**Calculated lattice parameter c, lattice parameter b and net spin moment per atom of crystals of space group Cm**

All entries in the table come from LDA calculations in the unnamed plane-wave code and give the lattice parameter c, lattice parameter b and net spin moment per atom of 6 crystals of space group Cm.

```
crystal,c (Å),b (Å),net moment per atom (μB)
TiNbVWO8,6.3938,3.87,0.123
TiNb2VO8,6.5270,3.85,0.188
TiNbVMoO8,6.3885,3.85,0.083
TiTa2VO8,6.5177,3.87,0.197
TiTaNbVO8,6.5438,3.86,0.196
Be5CoO6,6.6467,2.70,0.250
```

Across the table, a larger net spin moment per atom and a larger lattice parameter c generally occur together. The trend does not hold for TiTa2VO8 and TiNb2VO8, among others: TiTa2VO8 has the larger net spin moment per atom of the two (0.197 μB against 0.188 μB) but a smaller lattice parameter c (6.5177 Å against 6.5270 Å). The net spin moment per atom is largest for Be5CoO6, at 0.250 μB, and smallest for TiNbVMoO8, at 0.083 μB.